Collected here are 15 crystals of space group Pm-3m together with their Poisson's ratio, volume per atom and Debye temperature, as calculated in UPET with PET-OMat-S.

```
crystal,Poisson's ratio,volume per atom (Å³),elastic Debye temperature (K)
Cd3CoO4,0.35,12.9,351.4
TaNb3B4,0.26,12.3,564.3
ZnCr3N,0.27,11.3,505.6
Al4AsP3,0.28,17.0,479.0
Ba3SrO4,0.27,21.1,314.6
Zr3NbC4,0.21,12.6,699.1
CdIr3N,0.37,14.3,274.9
La4Bi3Sb,0.29,36.5,177.7
Ti8Mn4Be3Os,0.32,13.3,448.4
GaAl3As4,0.30,18.9,340.9
Mn3InC,0.28,12.0,390.9
Zr3WN4,0.32,11.6,505.3
Li8SeS3,0.19,16.0,503.8
InFe3C,0.21,11.4,486.3
As,0.32,20.4,279.1
```

Crystals with a larger volume per atom tend to have a lower Debye temperature. Zr3NbC4 and InFe3C provide a counterexample. The volume per atom of Zr3NbC4 is larger (12.6 Å³ against 11.4 Å³), but the Debye temperature of Zr3NbC4 is higher (699.1 K against 486.3 K). Among the crystals, 3 contain carbon. Their Debye temperature averages 525.4 K, while that of the others averages 395.4 K.